Listed below are 18 crystals of space group R3m that contain arsenic together with their elastic constant C13, density, transverse speed of sound and elastic constant C11, as obtained from calculations with PET-OMat-S in UPET 0.3.1.

```
crystal         C13 (GPa)  density (g/cm³)  transverse speed of sound (km/s)  C11 (GPa)
Al3Ga2As2P3            34              3.5                             3.551     138.89
Al2Ga3As4P             31              4.3                             3.084     126.47
GaAlAs2                29              4.3                             3.028     122.86
Al3Ga4As7              29              4.4                             2.974     121.55
ZnAl4As4Se             31              3.9                             3.111     120.37
Al4CoAs4Se             31              3.9                             2.819     118.00
MgAl4As4Se             31              3.5                             3.068     114.93
Al2SbAs                30              3.9                             2.892     103.65
AlIn6As2P5             31              4.6                             2.579     103.41
In7AsP6                30              4.7                             2.526     103.33
AlIn4As2P3             30              4.6                             2.571     102.10
In5As2P3               28              4.9                             2.435      97.89
Ga4In4Bi3SbAs4         18              6.0                             1.984      78.47
In4SbAs2P              27              5.2                             2.076      78.02
AlIn6Sb3As4            24              5.2                             2.060      75.94
In5Sb2As2P             25              5.2                             2.012      73.81
Ga3In4Sb6As            21              5.3                             2.005      72.27
NiAgAsCl               54              6.2                             1.454      71.41
```

In general, the transverse speed of sound is lower where the density is higher. The trend does not hold for all pairs. The density of Al2Ga3As4P is higher than that of Al4CoAs4Se (4.3 g/cm³ against 3.9 g/cm³), but its transverse speed of sound is higher (3.084 km/s against 2.819 km/s). Separating out the 11 crystals that contain aluminium gives a mean density of 4.2 g/cm³ for this subset and 5.4 g/cm³ for the others.